### A table of surface energy and work function for films with (11-20) faces

This table gathers surface energy and work function for 15 films with (11-20) faces. All of them came from PBEsol calculations run in Quantum ESPRESSO 7.5.

| crystal | crystal structure | film | surface energy (J/m²) | work function (eV) |
|---|---|---|---|---|
| Cu4Ag3Pt(11-20) | R3m | 4.1 Å | 1.583 | 4.619 |
| IrMo(11-20) | WC type | 9.6 Å | 3.403 | 4.598 |
| Al4CuPt(11-20) | R-3m | 8.2 Å | 1.496 | 4.531 |
| Si2GeC(11-20) | P3m1 | 8.6 Å | 0.422 | 4.515 |
| Hf2NiPtSn2(11-20) | R3m | 6.6 Å | 2.028 | 4.459 |
| Zr2AuIrSn2(11-20) | R3m | 6.8 Å | 1.845 | 4.311 |
| HfWN2(11-20) | P-6m2 | 7.3 Å | 2.673 | 4.271 |
| AlAg(11-20) | WC type | 8.8 Å | 1.086 | 4.159 |
| Bi4Te2Se(11-20) | R-3m | 8.8 Å | 0.507 | 4.071 |
| GePb2C(11-20) | R3m | 8.2 Å | 0.967 | 4.024 |
| HfSn(11-20) | R-3m | 11.2 Å | 1.308 | 3.632 |
| Sc2In(11-20) | P6_3/mmc | 5.0 Å | 1.231 | 3.609 |
| Zr2CS(11-20) | P6_3/mmc | 5.1 Å | 2.429 | 3.451 |
| HfTiCN(11-20) | R-3m | 7.8 Å | 3.364 | 3.393 |
| Ca2N(11-20) | R-3m | 5.3 Å | 0.947 | 2.433 |

Knowing the work function of a crystal here said little about its surface energy.